**Calculated surface energy and mean nearest-neighbour distance for films with (110) faces**

Here we collect 9 films with (110) faces. For each, the surface energy and mean nearest-neighbour distance were calculated with PET-MAD-S 1.6, using UPET 0.3.1.

```
crystal       crystal structure    film  surface energy (J/m²)  mean nearest-neighbour distance (Å)
NbC(110)            zinc blende   8.6 Å                  2.279                                 2.04
CdF2(110)              fluorite   5.6 Å                  0.764                                 2.28
Sc4AlN5(110)             I4/mmm   6.7 Å                  1.334                                 2.11
ZrC(110)              rock salt   6.6 Å                  3.386                                 2.19
BaSi2(110)             I4_1/amd   5.0 Å                  0.559                                 2.67
AlAs(110)           zinc blende   6.0 Å                  0.878                                 2.43
CuSe(110)           zinc blende   7.6 Å                  0.545                                 2.30
KTl2Bi(110)             Heusler   5.8 Å                  0.194                                 3.41
GaAs(110)           zinc blende  18.3 Å                  0.669                                 2.44
```

The largest mean nearest-neighbour distance in the table belongs to KTl2Bi(110) (3.41 Å). The smallest mean nearest-neighbour distance belongs to NbC(110) (2.04 Å). There is a general tendency for the surface energy to be lower in crystals whose mean nearest-neighbour distance is larger. An exception appears with GaAs(110) and CuSe(110). The surface energy of GaAs(110) is higher (0.669 J/m², against 0.545 J/m² for CuSe(110)), even though GaAs(110) has the larger mean nearest-neighbour distance (2.44 Å, against 2.30 Å).